Volume per atom and density computed for a set of crystals that contain niobium

For 14 crystals that contain niobium, the volume per atom and density were calculated with r2SCAN in VASP and are given in the table. The mean atomic mass follows from the chemical formula alone.

| crystal | volume per atom (Å³) | mean atomic mass (u) | density (g/cm³) |
|---|---|---|---|
| Ta3NbW4 (Pmmm) | 16.88 | 171 | 16.865 |
| NbRe (Cmmm) | 16.11 | 140 | 14.383 |
| Ta3NbC2 (P2_1/m) | 13.90 | 110 | 13.134 |
| Hf3Nb2C2N3 (Imm2) | 11.50 | 79 | 11.368 |
| TaNbC2 (P4/mmm) | 11.19 | 74 | 11.047 |
| HfNb7N8 (Cmmm) | 10.86 | 59 | 8.994 |
| NbW2Si5Sn (Cm) | 14.81 | 80 | 8.964 |
| NbCoSi (P-62m) | 13.24 | 60 | 7.519 |
| NbMoSiC (Pmn2_1) | 13.20 | 57 | 7.201 |
| Ti2NbCN2 (Amm2) | 10.15 | 38 | 6.236 |
| Ti4NbN5 (C2/m) | 9.78 | 35 | 6.019 |
| BaCaZrNbO6 (Cm) | 13.91 | 46 | 5.464 |
| Zr2NbVO8 (Cmm2) | 11.97 | 38 | 5.252 |
| NbSiO4 (P2) | 17.30 | 31 | 2.959 |

Most crystals with a higher mean atomic mass also show a higher density. The tendency does not hold for NbW2Si5Sn and TaNbC2. Although NbW2Si5Sn has a higher mean atomic mass, 80 u against 74 u, its density of 8.964 g/cm³ is lower than the 11.047 g/cm³ of TaNbC2. The lower density of NbW2Si5Sn does not come from lighter atoms, since its atoms are the heavier ones. It comes from the room they take up. The volume per atom is 14.81 Å³ for NbW2Si5Sn and 11.19 Å³ for TaNbC2. Since density is mass over volume per atom, this settles the comparison. Among these crystals, the density is highest for Ta3NbW4 (16.865 g/cm³) and lowest for NbSiO4 (2.959 g/cm³). Averaged over the 3 crystals that contain tantalum, the density is 13.682 g/cm³. The remaining crystals average 7.669 g/cm³.